### Calculated change in volume per atom and distance to the site's neighbours for point defects in crystals that contain cobalt

This table gives the change in volume per atom and distance to the site's neighbours of 10 point defects in crystals that contain cobalt. The values are results of calculations with PBE in GPAW.

| crystal | crystal structure | defect | change in volume (%) | mean distance to neighbours (Å) |
|---|---|---|---|---|
| CoNi3Si8 | Pm-3m | Ga-doped, cell of 24 atoms | 0.80 | 2.40 |
| Co2B | I4/mcm | 25% Pd | 9.79 | 2.55 |
| Co3Cu | P-6m2 | 16.7% Ni | 0.05 | 2.49 |
| TaCo2Ru | P4/mmm | 25% Pd | 0.48 | 2.66 |
| NbCo2 | R-3m | 25% Ni, +0.5% biaxial strain in the (111) plane | 0.53 | 2.37 |
| CoSi | P2_13 | Sb-doped, cell of 32 atoms | 2.84 | 2.65 |
| Al2CoNi | P4/mmm | 25% Au | 4.61 | 2.65 |
| Co3NiSi8 | Fmmm | Ru-doped, cell of 24 atoms | 2.30 | 2.43 |
| CoNiSi4 | Pmmn | Pt-doped, cell of 24 atoms | 3.59 | 2.48 |
| Fe3Co2Ni | P4/mmm | 16.7% Cu, −3% biaxial strain in the (001) plane | −1.26 | 2.49 |

Among these crystals, the change in volume per atom of Co2B with 25% Pd is largest, namely 9.79 %. That of Fe3Co2Ni with 16.7% Cu is smallest, namely −1.26 %. In this table, the distance to the site's neighbours and the change in volume per atom show no clear relation. A similar distance to the site's neighbours does not imply a similar change in volume per atom. For Pt-doped CoNiSi4 the values are 2.48 Å and 3.59 %. For Fe3Co2Ni with 16.7% Cu they are 2.49 Å and −1.26 %.